This entry collects maximum zone-centre phonon frequency without LO shift and mean nearest-neighbour distance of 10 crystals of space group P-3m1. We calculated everything with MACE-MPA-0, using MACE.

```
crystal   max. phonon at Γ, no LO shift (cm⁻¹)  mean nearest-neighbour distance (Å)
Ti2MoCN2                                 643.9                                 2.12
Nb2SiN3                                  604.4                                 2.08
HfTa2CN2                                 592.3                                 2.20
VCrMo2N4                                 577.8                                 2.10
VWN2                                     524.8                                 2.12
Ti4Al2PC                                 508.9                                 2.39
Y2InN3                                   504.2                                 2.41
NiCu3Pt2                                 239.7                                 2.60
NbW2                                     237.2                                 2.78
AlBAs2                                   224.8                                 2.44
```

The mean nearest-neighbour distance of NbW2 is largest in the table at 2.78 Å, while that of Nb2SiN3 is smallest at 2.08 Å. In most cases the crystal with the higher maximum zone-centre phonon frequency without LO shift has the smaller mean nearest-neighbour distance. Not every pair follows it. For Ti2MoCN2 the maximum zone-centre phonon frequency without LO shift is 643.9 cm⁻¹ and for VCrMo2N4 it is 577.8 cm⁻¹, but the mean nearest-neighbour distance of Ti2MoCN2 (2.12 Å) is larger than that of VCrMo2N4 (2.10 Å).